# Crystals of space group Immm: calculated mean nearest-neighbour distance and minimum optical phonon frequency

Using CHGNet 0.3.0 as implemented in the chgnet package, we computed the mean nearest-neighbour distance and minimum optical phonon frequency of 6 crystals of space group Immm. The table below summarizes these values.

```
crystal    mean nearest-neighbour distance (Å)  min. optical phonon at Γ (cm⁻¹)
Ca2Zn3O5                                  2.10                          -183.67
TiTa2NbO8                                 2.02                            21.27
Ca2Ni3O5                                  2.06                           -84.86
NbVIr2O8                                  2.00                            54.62
Ca2Cu3O5                                  2.05                          -166.32
Ti2NbVO8                                  1.98                           -51.18
```

Among these crystals, Ca2Zn3O5 has the largest mean nearest-neighbour distance at 2.10 Å, while Ti2NbVO8 has the smallest at 1.98 Å. In general, the minimum optical phonon frequency is lower where the mean nearest-neighbour distance is larger, although the trend is not strict. An exception is TiTa2NbO8: its mean nearest-neighbour distance is larger than that of Ti2NbVO8 (2.02 Å against 1.98 Å), yet its minimum optical phonon frequency is higher (21.27 cm⁻¹ against -51.18 cm⁻¹).

Imaginary phonon frequencies appear in the table as negative values. Where they occur, the structure cannot be regarded as stable in this form.